## Calculated maximum zone-centre phonon frequency without LO shift and longitudinal speed of sound of crystals that contain iron

For 10 crystals that contain iron, the maximum zone-centre phonon frequency without LO shift and longitudinal speed of sound were calculated with LAMMPS 22 Jul 2025 at the EAM level. The results are given in the table.

| crystal | max. phonon at Γ, no LO shift (cm⁻¹) | longitudinal speed of sound (km/s) |
|---|---|---|
| FeNi6Pt (Cmcm) | 310.96 | 5.048 |
| Fe5Pd (P-3m1) | 251.98 | 4.520 |
| FeNi2Pt2 (R-3m) | 284.02 | 4.067 |
| Fe2Ni3Au3 (P-4m2) | 223.84 | 3.699 |
| FeCoNi2 (Pmm2) | 310.88 | 5.324 |
| Fe5Cu3 (I4/mmm) | 270.18 | 4.473 |
| Fe2NiPd (P3m1) | 264.76 | 4.509 |
| Fe2CoNi3Pt2 (Pmmm) | 279.45 | 4.457 |
| Fe5Co6Pt (Pmmm) | 320.13 | 5.493 |
| FeCoNi (Amm2) | 302.68 | 5.123 |

Among the crystals listed, the longitudinal speed of sound is highest for Fe5Co6Pt, at 5.493 km/s, and lowest for Fe2Ni3Au3, at 3.699 km/s. Where the longitudinal speed of sound is higher, the maximum zone-centre phonon frequency without LO shift is mostly higher too.

A departure from this tendency is seen for Fe5Pd and FeNi2Pt2. Although the longitudinal speed of sound of Fe5Pd (4.520 km/s) is higher than that of FeNi2Pt2 (4.067 km/s), its maximum zone-centre phonon frequency without LO shift is lower, at 251.98 cm⁻¹ against 284.02 cm⁻¹. Averaged over the 4 crystals that contain cobalt, the longitudinal speed of sound is 5.099 km/s. For the remaining crystals, the average is 4.386 km/s.